Below are 11 crystals of space group Pmmm that contain oxygen. Their volume per atom and band gap were calculated with PBEsol. The program was Quantum ESPRESSO 7.5.

```
crystal	volume per atom (Å³)	band gap (eV)
Hf3TiO8	10.3	1.658
BaMgZrHfO6	13.9	2.032
BaCaZrHfO6	14.0	3.397
Si2SnCO8	8.9	0.000
Zr2SiSnO8	11.5	1.649
Nb4CO3	10.9	0.000
Ti3TaO8	10.7	0.000
SrSiGePbO6	10.6	0.527
HfSn3O8	10.9	0.897
ZrSi3O8	9.2	1.207
BaSrZrHfO6	14.2	3.424
```

- As a rule, a larger band gap goes with a larger volume per atom in this table.
- The tendency does not hold for ZrSi3O8 and Nb4CO3. The band gap of ZrSi3O8 is 1.207 eV, that of Nb4CO3 is 0.000 eV. The volume per atom of ZrSi3O8 is 9.2 Å³, that of Nb4CO3 is 10.9 Å³, so it is smaller for ZrSi3O8.
- The band gap rises steadily in the series BaMgZrHfO6 2.032 eV, BaCaZrHfO6 3.397 eV, BaSrZrHfO6 3.424 eV. Here one element is replaced by heavier members of its group.

These calculations do not settle whether each crystal can be made. Several may exist only on paper.